### Change in volume per atom and gap between filled and empty levels across calcium-doped crystals

Using the unnamed code and r2SCAN, the change in volume per atom and gap between filled and empty levels were calculated for 10 calcium-doped crystals, as listed in the table below.

| crystal | crystal structure | defect | change in volume (%) | gap between filled and empty levels (eV) |
|---|---|---|---|---|
| Ba4Zr3O10 | I4/mmm | Ca-doped, cell of 34 atoms | −1.6 | 3.746 |
| MgTe | R3m | Ca-doped, cell of 42 atoms | 1.3 | 3.131 |
| Cu2ZnSnS4 | I-42m | Ca-doped, cell of 32 atoms | 1.5 | 0.000 |
| PbTe | rock salt | Ca-doped, cell of 32 atoms | −0.2 | 1.113 |
| Sr3V2O8 | R-3m | Ca-doped, cell of 52 atoms | −0.6 | 4.078 |
| ScNbO4 | P2/c | Ca-doped, cell of 24 atoms | 3.2 | 0.000 |
| ZnTe | wurtzite | Ca-doped, cell of 36 atoms | 2.7 | 1.776 |
| Na3AgO2 | Ibam | Ca-doped, cell of 24 atoms | 3.1 | 0.000 |
| LiNbO3 | R3c | Ca-doped, cell of 40 atoms | 3.3 | 0.000 |
| CuInS2 | I-42d | Ca-doped, cell of 32 atoms | 1.2 | 0.000 |

A larger change in volume per atom tends to come with a smaller gap between filled and empty levels in this table. Ca-doped ZnTe and Ca-doped CuInS2 go against this: Ca-doped ZnTe has a change in volume per atom of 2.7 % and Ca-doped CuInS2 one of 1.2 %, but the gap between filled and empty levels is 1.776 eV for Ca-doped ZnTe and 0.000 eV for Ca-doped CuInS2, so that of Ca-doped ZnTe is larger. Looking at the change in volume per atom, Ca-doped Ba4Zr3O10 is at the low end of the table with −1.6 % and Ca-doped LiNbO3 at the high end with 3.3 %.